The table lists the Poisson's ratio, bulk modulus and Young's modulus of 8 crystals that contain calcium, all calculated with SevenNet-0+D3(BJ) in SevenNet.

| crystal | Poisson's ratio | bulk modulus (GPa) | Young's modulus (GPa) |
|---|---|---|---|
| CaWS4 (I4_1/a) | 0.3707 | 38.6 | 30 |
| CaHfTiPbO6 (Pm) | 0.3132 | 112.6 | 126 |
| CaHfBr6 (Pmma) | 0.3130 | 24.2 | 27 |
| ThCa2HfBr12 (Pmm2) | 0.3124 | 23.7 | 27 |
| Ca4SbAsO (I4mm) | 0.3057 | 52.0 | 61 |
| Ca2HfSnO6 (C2/m) | 0.2905 | 155.8 | 196 |
| SrCaZr2O6 (Cmmm) | 0.2597 | 151.7 | 219 |
| Sr3Ca2O5 (C2/m) | 0.2326 | 89.1 | 143 |

The Poisson's ratio spans from Sr3Ca2O5, at 0.2326, to CaWS4, at 0.3707. Poisson's ratio and Young's modulus roughly move against each other: where the Poisson's ratio is higher, the Young's modulus is mostly lower. Take CaHfTiPbO6 and ThCa2HfBr12: the Poisson's ratio is higher for CaHfTiPbO6 (0.3132 against 0.3124), but the Young's modulus is higher (126 GPa against 27 GPa). The Poisson's ratio barely separates CaHfTiPbO6 (0.3132) from CaHfBr6 (0.3130). The Young's modulus does: 126 GPa against 27 GPa.

Calculations like these do not tell us whether all of these crystals can actually be made. Some of them exist only on paper.